# Point defects in crystals that contain gallium: defect formation energy, maximum shift of a host atom and outward shift of the neighbours

The table lists defect formation energy, maximum shift of a host atom and outward shift of the neighbours for 11 point defects in crystals that contain gallium, calculated with PBEsol in VASP 6.6.1.

```
crystal     crystal structure                                             defect  defect formation energy (eV)  max. shift of a host atom (Å)  mean outward shift of neighbours (Å)
GaInTe2                  R-3m                       Ga vacancy, cell of 27 atoms                           0.2                            0.1                                -0.027
GaIn3Sb3As               Pmm2  In-on-Sb antisite (site 2 of 3), cell of 32 atoms                           1.2                            0.1                                -0.026
GaIn3Sb3P                Amm2                        P vacancy, cell of 31 atoms                           2.0                            0.6                                -0.367
ZnGa4CdO8               F-43m                Zn-on-Ga antisite, cell of 28 atoms                           2.9                            0.1                                 0.056
GaAlP2                   P3m1   Al-on-P antisite (site 4 of 6), cell of 36 atoms                           4.0                            0.2                                 0.147
InGaZnO4                  R3m         O vacancy (next to 3 Ga), cell of 27 atoms                           4.3                            0.1                                -0.093
LiGaSiO4                 C2/m                       Li vacancy, cell of 27 atoms                           5.2                            0.1                                 0.053
Ga2CdO4                spinel                       Cd vacancy, cell of 27 atoms                           5.5                            0.1                                 0.041
Mg2Ga3InO8               R-3m                       Mg vacancy, cell of 27 atoms                           8.9                            0.2                                 0.121
GaAlN2                     Cm         Al vacancy (site 3 of 3), cell of 23 atoms                           9.4                            0.3                                 0.211
Ga4GeO8                  C2/m         Ga vacancy (6-fold site), cell of 25 atoms                          10.0                            0.3                                 0.150
```

Crystals with a higher defect formation energy mostly have a larger outward shift of the neighbours as well. Against this tendency, the defect formation energy of the Cd vacancy in Ga2CdO4 exceeds that of the Al-on-P antisite in GaAlP2 (5.5 eV against 4.0 eV), while its outward shift of the neighbours is smaller: 0.041 Å against 0.147 Å. Outward shift of the neighbours ranges from -0.367 Å for the P vacancy in GaIn3Sb3P to 0.211 Å for the Al vacancy in GaAlN2. The 5 crystals that contain indium have a mean outward shift of the neighbours of -0.078 Å. The others average 0.110 Å. Neutral defects only. The energies assume atoms are exchanged with the pure elements.